**Magnesium-doped crystals that contain sulfur: change in volume per atom, gap between filled and empty levels and distance to the site's neighbours**

For 7 magnesium-doped crystals that contain sulfur, the change in volume per atom, gap between filled and empty levels and distance to the site's neighbours were calculated in VASP 6.6.1 with r2SCAN. The results are tabulated here.

```
crystal,crystal structure,defect,change in volume (%),gap between filled and empty levels (eV),mean distance to neighbours (Å)
PbS,rock salt,"Mg-doped, cell of 32 atoms",-1.965,0.7,2.7657
Zn2Cd3HgS6,Cm,"Mg-doped, cell of 36 atoms",-0.679,1.5,2.4322
LiTaS2,P6_3/mmc,"Mg-doped, cell of 32 atoms",0.525,0.0,2.5489
Zn2Cd4Se5S,P3m1,"Mg-doped, cell of 36 atoms",0.757,1.2,2.6007
CdZnS2,P3m1,"Mg-doped, cell of 36 atoms",0.773,2.0,2.4673
ZnS,P6_3mc,"Mg-doped, cell of 36 atoms",0.871,2.8,2.4166
Ni3Pb2S2,R-3m,"Mg-doped, cell of 28 atoms",2.409,0.0,2.3401
```

Sorting by the distance to the site's neighbours gives no recognizable order in the gap between filled and empty levels. Mg-doped Zn2Cd3HgS6 and Mg-doped ZnS have nearly the same distance to the site's neighbours (2.4322 Å and 2.4166 Å) but clearly different gap between filled and empty levels (1.5 eV and 2.8 eV). The mean gap between filled and empty levels is 1.9 eV among the 4 crystals that contain zinc and 0.2 eV among the others.